### Calculated work function and density of states near the Fermi level for sheets that contain hafnium

Here are 9 sheets that contain hafnium, each with its work function and density of states near the Fermi level. None of these numbers is measured. They come from r2SCAN calculations that I ran in GPAW 26.7.0. The structures themselves come from an earlier relaxation with PBEsol.

```
crystal	work function (eV)	DOS within 0.2 eV of the Fermi level (states/eV per atom)
HfMoS4	6.330	0.45
HfWS4	6.179	0.47
HfSnSe4	6.002	0.14
HfNbSe4	5.109	0.37
HfWSe4	4.943	0.51
HfTeSe	4.758	0.15
HfTaTe2S2	4.697	0.48
ZrHfBi2ICl	4.405	0.42
HfPbPBr	4.089	0.37
```

I looked for a link between the density of states near the Fermi level and the work function in these crystals and did not find a clear one. On average, the work function is 5.735 eV for the 3 crystals that contain sulfur and 4.884 eV for the rest. Of all the crystals in the table, HfMoS4 has the largest work function, 6.330 eV. The smallest work function, 4.089 eV, belongs to HfPbPBr.